## Crystals of space group F-43m: Poisson's ratio, volume per atom and longitudinal speed of sound

This table lists the Poisson's ratio, volume per atom and longitudinal speed of sound of 6 crystals of space group F-43m. The values were calculated with PET-OMat-S+D3(BJ) in UPET.

| crystal | Poisson's ratio | volume per atom (Å³) | longitudinal speed of sound (km/s) |
|---|---|---|---|
| LiAl5S8 | 0.28 | 17.50 | 7.26 |
| BeWO4 | 0.35 | 20.52 | 5.94 |
| BeMoO4 | 0.34 | 19.77 | 7.04 |
| Y4MgZnS8 | 0.34 | 23.57 | 5.36 |
| NaLaMgMoO6 | 0.36 | 11.94 | 6.22 |
| Cd8TeSe6S | 0.37 | 28.96 | 3.50 |

The largest volume per atom in the table belongs to Cd8TeSe6S (28.96 Å³). The smallest volume per atom belongs to NaLaMgMoO6 (11.94 Å³). The volume per atom and the longitudinal speed of sound seem to move in opposite directions. There may be exceptions to this. The trend does not hold for LiAl5S8 and NaLaMgMoO6. LiAl5S8 has a volume per atom of 17.50 Å³, while NaLaMgMoO6 has 11.94 Å³. However, LiAl5S8 has a longitudinal speed of sound of 7.26 km/s, which is higher than the 6.22 km/s of NaLaMgMoO6. A mean volume per atom of 23.34 Å³ is found for the 3 crystals that contain sulfur. The remaining crystals give a mean of 17.41 Å³.